So we have 9 point defects in crystals that contain magnesium. For each, the table shows the change in volume per atom, gap between filled and empty levels, maximum atomic spin moment and distance to the site's neighbours, calculated with r2SCAN. The code was VASP.

| crystal | crystal structure | defect | change in volume (%) | gap between filled and empty levels (eV) | max. spin moment of an atom (μB) | mean distance to neighbours (Å) |
|---|---|---|---|---|---|---|
| MgMn2O4 | I4_1/a | 6.25% N | -0.67 | 0.38 | 3.8 | 1.93 |
| MgZnCdO3 | Cm | 16.7% Ag | -0.53 | 0.23 | 0.3 | 2.19 |
| MgCr4CoO8 | F-43m | 6.25% N | -0.49 | 0.27 | 2.9 | 1.94 |
| Mg2ZnO3 | P-6m2 | 25% Cu | -0.04 | 0.00 | 0.6 | 2.03 |
| MgZnSe2 | P3m1 | As-doped, cell of 36 atoms | 0.10 | 0.00 | 0.2 | 2.49 |
| MgZn3O4 | P3m1 | Mn-doped, cell of 32 atoms | 0.71 | 0.46 | 4.4 | 2.04 |
| MgTe | wurtzite | Na-doped, cell of 36 atoms | 1.22 | 0.00 | 0.1 | 3.01 |
| MgZn2O3 | Imm2 | 25% Mn | 1.86 | 0.70 | 4.4 | 2.04 |
| Mg4Zn3O7 | R3m | 25% Ag | 5.24 | 0.37 | 0.4 | 2.44 |

Put the maximum atomic spin moment next to the gap between filled and empty levels. Mostly, when one goes up, so does the other. But look at Mg2ZnO3 with 25% Cu and MgZnCdO3 with 16.7% Ag. Mg2ZnO3 with 25% Cu has the larger maximum atomic spin moment, 0.6 μB against 0.3 μB. Yet its gap between filled and empty levels is smaller: 0.00 eV against 0.23 eV.